### Crystals that contain phosphorus: minimum direct gaps

Using FLEUR with LDA, the minimum direct gaps of 10 crystals that contain phosphorus were calculated, and they are listed in the following table. The crystal structures had been relaxed with PBEsol before these calculations. The mean atomic mass in the table is not a calculated result but follows directly from the formula.

| crystal | minimum direct gap (eV) | mean atomic mass (u) |
|---|---|---|
| AlGa2P3 (P3m1) | 1.8 | 43.23 |
| Al2GaP3 (I-4m2) | 1.7 | 36.10 |
| Ca2PH (P3m1) | 1.6 | 28.03 |
| GaAlP2 (P3m1) | 1.5 | 39.66 |
| AlInP2 (P3m1) | 1.3 | 50.94 |
| Al3GaAs2P2 (P3m1) | 1.2 | 45.31 |
| AlGaBP3 (P3m1) | 1.1 | 33.41 |
| AlIn3P4 (R3m) | 0.9 | 61.92 |
| LuZnAgP2 (P3m1) | 0.7 | 82.03 |
| Al2SbP (P3m1) | 0.2 | 51.67 |

Among these crystals, the minimum direct gap is largest for AlGa2P3 (1.8 eV) and smallest for Al2SbP (0.2 eV). The minimum direct gap and the mean atomic mass tend to move in opposite directions: a larger minimum direct gap usually goes with a lower mean atomic mass. An exception is AlGa2P3, whose minimum direct gap of 1.8 eV is larger than that of AlGaBP3 (1.1 eV), while its mean atomic mass, 43.23 u, is higher than that of AlGaBP3, 33.41 u. Grouping the crystals shows that the 5 which contain gallium reach a mean minimum direct gap of 1.5 eV, against 0.9 eV for the others.